Listed are 9 crystals that contain lithium and their net spin moment per atom and band gap on the k-point mesh. The calculations used PBE+U and were carried out in VASP 6.6.1. A gap below 0.1 eV counts as zero.

```
crystal,structure,net moment per atom (μB),gap on the k-point mesh (eV)
Li2MnS2O8,P2_1/c,0.00,5.0
Li2MnF4,P4_322,0.00,4.4
LiV2PbF9,C2/c,0.00,2.5
LiV4Ag3O12,Cm,0.00,1.6
Li3Fe4SnO8,P-1,0.06,1.6
LiNi2AgO4,P6_3/mmc,0.25,0.0
Li3Mn2AgF12,P-3,0.33,1.1
LiV3Mn2O8,C2/m,1.00,1.1
LiEuIr,Pnma,2.31,0.0
```

The band gap on the k-point mesh mostly runs against the net spin moment per atom. A larger net spin moment per atom usually comes with a smaller band gap on the k-point mesh. Compare LiV3Mn2O8 with LiNi2AgO4. With 1.00 μB against 0.25 μB, LiV3Mn2O8 has the larger net spin moment per atom. Its band gap on the k-point mesh, however, is larger, at 1.1 eV against 0.0 eV. Whether all of these crystals can be made is not answered by such calculations. Some exist only on paper.